Calculated gap between filled and empty levels, maximum atomic spin moment and substitution energy of point defects in crystals that contain chlorine

Calculations with PBE in GPAW 26.7.0 supply the gap between filled and empty levels, maximum atomic spin moment and substitution energy of the 10 point defects in crystals that contain chlorine shown below.

```
crystal     crystal structure                                                            defect  gap between filled and empty levels (eV)  max. spin moment of an atom (μB)  substitution energy (eV)
Cs2AgBiCl6              Fm-3m                                        Ti-doped, cell of 40 atoms                                       0.0                             0.791                    -2.029
CoCl2                   I-42d                                        Bi-doped, cell of 30 atoms                                       0.0                             2.263                     0.415
Na4AgCl5                 Immm                                         S-doped, cell of 30 atoms                                       0.1                             0.208                     2.325
CsRb3ICl3               Pm-3m                                        Se-doped, cell of 32 atoms                                       0.0                             0.345                     2.406
MgCl2                P4_2/mnm  S-doped, −1% biaxial strain in the (001) plane, cell of 24 atoms                                       1.0                             0.455                     2.714
BaSrCl2F2                Imma                                         S-doped, cell of 24 atoms                                       0.5                             0.437                     3.271
K2NaCl3                 P-3m1                                        Hg-doped, cell of 24 atoms                                       0.1                             0.341                     3.392
Cs2LiCl3                 Cmcm                                        Te-doped, cell of 24 atoms                                       0.3                             0.349                     3.530
Li2BrCl                P4/mmm                                        Pb-doped, cell of 32 atoms                                       0.7                             0.207                     3.684
Rb2TiCl6                Fm-3m                                        Sb-doped, cell of 36 atoms                                       0.2                             0.184                     4.315
```

The largest maximum atomic spin moment in the table belongs to Bi-doped CoCl2 (2.263 μB). The smallest is that of Sb-doped Rb2TiCl6 (0.184 μB). Taken as a whole, the table shows a lower substitution energy for crystals whose maximum atomic spin moment is larger. The tendency does not hold for S-doped BaSrCl2F2 and S-doped Na4AgCl5. With a maximum atomic spin moment of 0.437 μB, S-doped BaSrCl2F2 lies above S-doped Na4AgCl5 at 0.208 μB, yet the substitution energy of S-doped BaSrCl2F2 is higher, with 3.271 eV against 2.325 eV. Only neutral defects are treated, and the pure elements serve as the reservoirs with which atoms are exchanged.